## Tin-doped crystals: gap between filled and empty levels and maximum atomic spin moment

Below are the gap between filled and empty levels and maximum atomic spin moment of 13 tin-doped crystals. All values were calculated with r2SCAN, using VASP 6.6.1.

```
crystal     crystal structure                             defect  gap between filled and empty levels (eV)  max. spin moment of an atom (μB)
BiSb3Br4O4                  –  Sn-doped, sheet, cell of 24 atoms                                      0.55                             0.363
Nb2O5                    Pbam         Sn-doped, cell of 28 atoms                                      0.96                             0.598
ScNbO4                   P2/c         Sn-doped, cell of 48 atoms                                      0.00                             0.237
LiAsF6                    R-3         Sn-doped, cell of 32 atoms                                      0.00                             0.128
KNa2AsO4                I-42m         Sn-doped, cell of 32 atoms                                      0.00                             0.190
MnBi2Se4                 C2/m         Sn-doped, cell of 28 atoms                                      0.00                             4.388
PbSb2S3O3                  Cm         Sn-doped, cell of 27 atoms                                      0.58                             0.285
MnFe2O4              I4_1/amd         Sn-doped, cell of 28 atoms                                      0.00                             4.252
YAlO3                     R32         Sn-doped, cell of 40 atoms                                      0.62                             0.312
Ga2SeS2                I4_1md         Sn-doped, cell of 30 atoms                                      0.53                             0.221
Sr3As2O8                 R-3m         Sn-doped, cell of 26 atoms                                      0.00                             0.291
GaBN2                    P3m1         Sn-doped, cell of 48 atoms                                      0.31                             0.222
GaTeCl                      –  Sn-doped, sheet, cell of 36 atoms                                      0.60                             0.194
```

The maximum atomic spin moment ranges from 0.128 μB for Sn-doped LiAsF6 to 4.388 μB for Sn-doped MnBi2Se4. Sorting by the maximum atomic spin moment does not give any clear pattern in the gap between filled and empty levels.